Table of density, mean nearest-neighbour distance and formation energy, crystals of space group R3m that contain phosphorus

9 crystals of space group R3m that contain phosphorus are listed below with their density, mean nearest-neighbour distance and formation energy. All values were calculated with PET-OMAD-S in UPET.

```
crystal     density (g/cm³)  mean nearest-neighbour distance (Å)  formation energy (eV/atom)
Al2Ga3P4N               3.6                               2.2199                       −0.40
Al7As3P4                3.0                               2.3869                       −0.50
Al3GaAs2P2              3.5                               2.3874                       −0.46
Ga5SbAsP3               4.8                               2.3948                       −0.29
AlIn4As3P2              4.9                               2.5401                       −0.23
Ga2In5As6P              5.4                               2.5462                       −0.21
In7As2P5                5.0                               2.5606                       −0.20
In2BiP                  6.3                               2.6397                        0.01
BiP                     8.0                               2.7418                        0.06
```

In most cases, the density is higher where the formation energy is higher. In7As2P5 has a higher formation energy than Ga2In5As6P (−0.20 eV/atom against −0.21 eV/atom). Its density is nevertheless lower: 5.0 g/cm³ against 5.4 g/cm³. Al7As3P4 sits at the bottom in formation energy with −0.50 eV/atom. BiP sits at the top with 0.06 eV/atom.